**Calculated ionisation energy and electron affinity for sheets that contain lead**

This table contains calculated values of the ionisation energy and electron affinity for 7 sheets that contain lead. The calculations were made with LDA in PySCF 2.15.1. Relaxation of the crystal structures had been carried out with rev-vdW-DF2 in advance.

| crystal | form | ionisation energy (eV) | electron affinity (eV) |
|---|---|---|---|
| SnPbO2 | 2 layers | 5.5 | 3.97 |
| CdPb3O4 | 2 layers | 4.3 | 3.11 |
| PbO | 3 layers | 4.5 | 2.98 |
| PbSnS2 | 2 layers | 4.3 | 3.25 |
| PbSb2Te4 | single layer | 5.4 | 4.61 |
| PbBi2Te4 | parallel, Te over Bi | 5.3 | 4.62 |
| PbSe | 3 layers | 4.7 | 3.89 |

Where the ionisation energy is higher, the electron affinity is usually larger too. SnPbO2 does not follow this tendency. Compared with PbBi2Te4, it has the higher ionisation energy (5.5 eV against 5.3 eV), but the smaller electron affinity (3.97 eV against 4.62 eV). The largest electron affinity in the table is found for PbBi2Te4 (4.62 eV), the smallest for PbO (2.98 eV). Averaged over the 3 crystals that contain oxygen, the electron affinity is 3.35 eV. Over the other crystals it is 4.09 eV.